Using MEAM within LAMMPS, we calculated the maximum shift of a host atom and outward shift of the neighbours of 11 point defects in crystals that contain magnesium. The results are collected in the table.

| crystal | crystal structure | defect | max. shift of a host atom (Å) | mean outward shift of neighbours (Å) |
|---|---|---|---|---|
| Li2Mg | Cmcm | Mg vacancy, cell of 35 atoms | 0.770 | -0.10 |
| Li7Mg | P-6m2 | Li vacancy (site 3 of 3), cell of 47 atoms | 0.241 | -0.06 |
| Li3Mg2 | C2/m | Li vacancy (next to 10 Li and 4 Mg), cell of 34 atoms | 0.241 | -0.03 |
| CaMg2 | P6_3/mmc | Ca vacancy, cell of 35 atoms | 0.161 | -0.01 |
| LiMg | Amm2 | Mg vacancy, −1.5% biaxial strain in the (10-10) plane, cell of 31 atoms | 0.131 | -0.04 |
| Y2Mg | R32 | Mg-on-Y antisite (next to 6 Mg and 6 Y), cell of 24 atoms | 0.114 | -0.05 |
| MgAl2 | P-3m1 | Mg vacancy, cell of 23 atoms | 0.069 | 0.00 |
| YMg2 | P6_3/mmc | Y-on-Mg antisite (site 2 of 2), cell of 36 atoms | 0.068 | 0.06 |
| Li11Mg | P-6m2 | Li vacancy (site 3 of 6), cell of 47 atoms | 0.049 | -0.01 |
| Mg7Al | P-6m2 | Mg vacancy (site 3 of 3), cell of 47 atoms | 0.044 | -0.01 |
| LiMg7 | P-6m2 | Mg-on-Li antisite, +0.5% biaxial strain in the (0001) plane, cell of 48 atoms | 0.018 | 0.02 |

The outward shift of the neighbours ranges from -0.10 Å for the Mg vacancy in Li2Mg to 0.06 Å for the Y-on-Mg antisite in YMg2. In general, the maximum shift of a host atom is smaller where the outward shift of the neighbours is larger, although the relation is not strict. A counterexample is given by the Li vacancy in Li3Mg2 and the Mg-on-Y antisite in Y2Mg. With an outward shift of the neighbours of -0.03 Å, the Li vacancy in Li3Mg2 exceeds the Mg-on-Y antisite in Y2Mg (-0.05 Å) in this respect, but its maximum shift of a host atom, 0.241 Å, is larger than the 0.114 Å found for the Mg-on-Y antisite in Y2Mg.